Crystals that contain arsenic: calculated volume per atom and density

The volume per atom and density shown in the table for 6 crystals that contain arsenic are not measured but computed, using HSE12 as implemented in the unnamed plane-wave code. The column for mean atomic mass stands apart from the rest, because it is determined by the formula rather than obtained from the calculations.

```
crystal            mean atomic mass (u)  volume per atom (Å³)  density (g/cm³)
Cu3AsS4 (P-43m)                      49                  18.4            4.440
Cu3AsSe4 (P-43m)                     73                  21.6            5.598
Cu3AsSe2S2 (Cmm2)                    61                  19.9            5.081
Cu3AsSeS3 (R3m)                      55                  19.1            4.777
NbAs (WC type)                       84                  17.2            8.115
Cu3AsSe3S (R3m)                      67                  20.7            5.354
```

If the table is sorted by mean atomic mass, it is at the same time sorted by density, and this holds for every crystal. Of all the crystals in the table, NbAs has the highest density, at 8.115 g/cm³, whereas Cu3AsS4 has the lowest density, at 4.440 g/cm³.